The table that follows gives calculated values of electron affinity and ionisation energy for 9 single layers. All calculations were run in VASP with LAK. For the structures themselves, a prior relaxation with r2SCAN was used.

```
crystal	electron affinity (eV)	ionisation energy (eV)
CrClO	4.87	6.7
Ge3Sb2O9	1.82	6.7
ZrPtSn2Se4S4	5.29	6.3
In4Te2SeS	3.95	5.9
Mo2TeS3	4.00	5.6
PbBi2Te4	4.09	5.5
Mo2TeSe2S	3.88	5.4
PbSb2Te4	4.05	5.1
BiAs5Te7Se2	4.38	5.0
```

In this set, knowing the ionisation energy of a crystal says little about its electron affinity.